Calculations with r2SCAN+D4 in the unnamed code gave the band gaps shown here. The table contains 14 crystals of three elements. The mean atomic mass is not a result of the calculations. It follows from the formula.

```
crystal                    mean atomic mass (u)  band gap (eV)
BHO2 (P2_1/c)                                11           7.21
NH4Br (P-43m)                                16           4.81
K2CO3 (P6_3/mmc)                             23           4.15
MgV2O6 (C2/m)                                25           2.98
LiNbO3 (R-3)                                 30           4.43
KNiF3 (cubic perovskite)                     31           2.47
CdAl2O4 (spinel)                             33           3.46
CaMoO4 (I4_1/a)                              33           3.80
AgNO3 (R3m)                                  34           2.04
SrMoO4 (I4_1/a)                              41           4.16
PbZrO3 (Pm-3m)                               69           2.87
PbZrO3 (Amm2)                                69           3.12
GeSb4Te7 (P-3m1)                            121           0.43
CsPbI3 (cubic perovskite)                   144           1.66
```

The band gap mostly falls as the mean atomic mass rises. Crystals with a higher mean atomic mass usually show a smaller band gap. SrMoO4 and MgV2O6 form an exception. The mean atomic mass of SrMoO4 is 41 u, against 25 u for MgV2O6. The band gap of SrMoO4 is 4.16 eV, which is larger than the 2.98 eV of MgV2O6. The largest value of the band gap is 7.21 eV, for BHO2. The smallest is 0.43 eV, for GeSb4Te7.